Density of states near the Fermi level, work function and surface energy of films that contain palladium

Calculations with PBEsol in GPAW 26.7.0 gave the density of states near the Fermi level, work function and surface energy of the 16 films that contain palladium listed here.

| crystal | crystal structure | film | DOS within 0.2 eV of the Fermi level (states/eV per atom) | work function (eV) | surface energy (J/m²) |
|---|---|---|---|---|---|
| CoPd(10-10) | NiAs type | 6.9 Å | 1.18 | 5.097 | 1.8 |
| Pd3B(001) | Pnma | 7.2 Å | 0.36 | 5.007 | 1.7 |
| Pd3Ir2(001) | Immm | 13.6 Å | 1.50 | 4.989 | 2.1 |
| PdIr(11-20) | R-3m | 6.8 Å | 1.76 | 4.920 | 2.6 |
| FePd(10-10) | NiAs type | 7.0 Å | 0.84 | 4.904 | 1.8 |
| FePdSi4(11-20) | R-3m | 7.5 Å | 0.55 | 4.820 | 1.6 |
| NiPd(11-20) | R-3m | 5.3 Å | 1.74 | 4.798 | 2.1 |
| Co3Pd2(001) | C2/m | 8.2 Å | 1.16 | 4.519 | 2.3 |
| NiPdBi2(11-20) | P-3m1 | 6.3 Å | 0.82 | 4.469 | 1.0 |
| PdBi(11-20) | NiAs type | 8.5 Å | 0.51 | 4.397 | 0.8 |
| LiGaPd2(110) | Heusler | 10.5 Å | 0.35 | 4.265 | 1.2 |
| PdSi(001) | Pmmn | 20.0 Å | 0.20 | 4.172 | 1.2 |
| CaPd2As2(100) | I4/mmm | 6.4 Å | 0.41 | 4.133 | 0.9 |
| LiPd2Bi(110) | Heusler | 6.8 Å | 0.44 | 4.118 | 0.8 |
| HfAlPd(110) | half-Heusler | 10.9 Å | 1.21 | 4.060 | 1.7 |
| Li2InPd(110) | F-43m | 4.5 Å | 0.36 | 3.688 | 0.9 |

CoPd(10-10) had the largest work function in the table (5.097 eV), and Li2InPd(110) had the smallest work function (3.688 eV). A higher surface energy generally went together with a larger work function.

Co3Pd2(001) was an exception when compared with Pd3B(001). Its surface energy was higher, 2.3 J/m² against 1.7 J/m², and yet its work function was smaller, 4.519 eV against 5.007 eV. The 3 crystals that contain lithium had a mean work function of 4.024 eV, the others one of 4.637 eV.